# Net spin moments per atom of crystals of space group C2 that contain sulfur

This page collects the calculated net spin moments per atom of 7 crystals of space group C2 that contain sulfur, obtained with LDA in GPAW. Relaxation of the structures was done earlier with rev-vdW-DF2, not with the method used here. The mean atomic mass is not a calculated result but follows from the formula.

| crystal | mean atomic mass (u) | net moment per atom (μB) |
|---|---|---|
| MnSnP2S6 | 42.80 | 0.50 |
| MnNiP2S6 | 36.79 | 0.30 |
| MnFeP2S6 | 36.51 | 0.78 |
| CrCuP2S6 | 36.98 | 0.30 |
| MnCrP2S6 | 36.12 | 0.70 |
| MnNiAs2S6 | 45.58 | 0.11 |
| MnNiSb2S6 | 54.95 | 0.19 |

Of all entries, MnFeP2S6 has the largest net spin moment per atom (0.78 μB) and MnNiAs2S6 the smallest net spin moment per atom (0.11 μB). Where the net spin moment per atom is larger, the mean atomic mass is usually lower. One exception is MnSnP2S6 compared with MnNiP2S6: a larger net spin moment per atom (0.50 μB against 0.30 μB), but a higher mean atomic mass (42.80 u against 36.79 u). Of the crystals, 3 contain nickel. Their mean net spin moment per atom is 0.20 μB, against 0.57 μB for the others. With one element replaced by the next in its group, the net spin moment per atom follows no single direction: MnNiP2S6 0.30 μB, MnNiAs2S6 0.11 μB, MnNiSb2S6 0.19 μB.